## Films that contain tantalum: computed work function and density of states near the Fermi level

The table below covers 12 films that contain tantalum. Its columns give the work function and density of states near the Fermi level. None of these values was measured. They come from r2SCAN calculations in VASP. The crystal structures were relaxed beforehand with a different method, PBEsol.

```
crystal          crystal structure                     film  work function (eV)  DOS within 0.2 eV of the Fermi level (states/eV per atom)
Ta2WMo2(010)                  Fmmm                    6.9 Å                 4.8                                                        0.9
TaCo2Mo(110)                  Pmmm                    4.3 Å                 4.8                                                        1.3
Ta2SeC(010)                   Imm2                    6.4 Å                 4.7                                                        0.3
TiTaSi2Ge2(110)               F222                    8.5 Å                 4.2                                                        0.6
TiTa2VC4(010)                 C2/m                    6.1 Å                 4.1                                                        0.4
Ta2NbV2C5(001)                Immm                    7.7 Å                 4.1                                                        0.5
TiTaNi2Si4(001)                  –  10 Å, Ta at the surface                 4.0                                                        0.6
Hf2TaSi2(100)                    –  14 Å, Hf at the surface                 4.0                                                        0.6
Ta5Nb(100)                    P2/m                   11.4 Å                 4.0                                                        1.1
HfTaSi(010)                   Ima2                   12.6 Å                 3.5                                                        0.7
Ta6Nb4C5(11-20)                  –   8 Å, Nb at the surface                 3.3                                                        0.6
YTaSi2(010)                 Pmc2_1                   15.9 Å                 3.2                                                        0.5
```

There is no clear link between the density of states near the Fermi level and the work function here. The highest density of states near the Fermi level belongs to TaCo2Mo(110) (1.3 states/eV per atom). The lowest density of states near the Fermi level belongs to Ta2SeC(010) (0.3 states/eV per atom).